A survey of maximum atomic spin moment and volume per atom in crystals of space group I-4m2

For 9 crystals of space group I-4m2, the maximum atomic spin moment and volume per atom were calculated with PBEsol, using VASP 6.6.1. The results are collected in the table that follows.

```
crystal,max. spin moment of an atom (μB),volume per atom (Å³)
V2GeTe4,2.10,24.94
SrEuGe4,6.52,23.69
MnAuSb,4.05,21.14
LaGdSi4,6.74,19.98
MnCoSb,3.28,15.92
FeSbO4,3.70,12.38
TaVO4,1.76,12.07
TaGaCu4O8,0.56,11.41
AlCoNiCu,0.68,11.22
```

As a rule, though not without exceptions, the volume per atom rises with the maximum atomic spin moment. The tendency does not hold everywhere. For LaGdSi4, the maximum atomic spin moment is 6.74 μB, above the 2.10 μB of V2GeTe4, but the volume per atom of LaGdSi4, 19.98 Å³, is smaller than that of V2GeTe4, 24.94 Å³. The largest volume per atom in the table belongs to V2GeTe4 (24.94 Å³), the smallest to AlCoNiCu (11.22 Å³).